Computed mean nearest-neighbour distance, density and band gap for crystals that contain lithium

The table brings together 9 crystals that contain lithium and their mean nearest-neighbour distance, density and band gap, every figure the result of a calculation with PBEsol, run in VASP.

```
crystal        structure  mean nearest-neighbour distance (Å)  density (g/cm³)  band gap (eV)
LiRhPb4             I422                                2.903            11.64           0.00
LiBiS2            P4/mmm                                2.700             5.51           0.00
LiVBr4            I4_1md                                2.500             4.43           0.00
LiNbS3              R-3c                                2.415             3.41           0.00
Li2PdPbO4          I-4m2                                2.155             7.37           0.00
Li4Cr3NiO8          R-3m                                2.002             4.50           0.00
LiSb3O8           P2_1/c                                1.984             6.05           1.13
Li4Zr2SiGeO10      P-4m2                                1.837             3.88           4.54
LiAlH4             P-43m                                1.665             0.98           3.62
```

The mean nearest-neighbour distance spans the range from 1.665 Å for LiAlH4 to 2.903 Å for LiRhPb4. On the whole, crystals with a larger mean nearest-neighbour distance have a smaller band gap, though the rule is not strict. The trend is not without exceptions. The mean nearest-neighbour distance of Li4Zr2SiGeO10 is larger than that of LiAlH4, 1.837 Å compared with 1.665 Å, but the band gap of Li4Zr2SiGeO10 is larger: 4.54 eV against 3.62 eV.